**Band gap and lattice parameter a in a set of crystals of space group C222 that contain sulfur**

Below are the band gap and lattice parameter a of 6 crystals of space group C222 that contain sulfur. All values were calculated with r2SCAN in VASP 6.6.1.

```
crystal    band gap (eV)  a (Å)
ZrTi3S8            0.000   6.92
Zr2HfTiS8          0.352   7.08
Zr3HfS8            0.696   7.16
Hg6Te4SeS          0.000   6.43
ZrHfSn2S8          1.150   7.08
Zn6Te4SeS          1.576   5.94
```

The lattice parameter a of Zr3HfS8, 7.16 Å, is the largest value in the table, and that of Zn6Te4SeS, 5.94 Å, is the smallest. The band gap does not follow the lattice parameter a in any clear way for these crystals. Taking the 3 crystals that contain hafnium separately, their mean lattice parameter a is 7.11 Å, compared with 6.43 Å for the remaining crystals.

The results say nothing about whether each crystal can be made. Some of them have been described only on paper.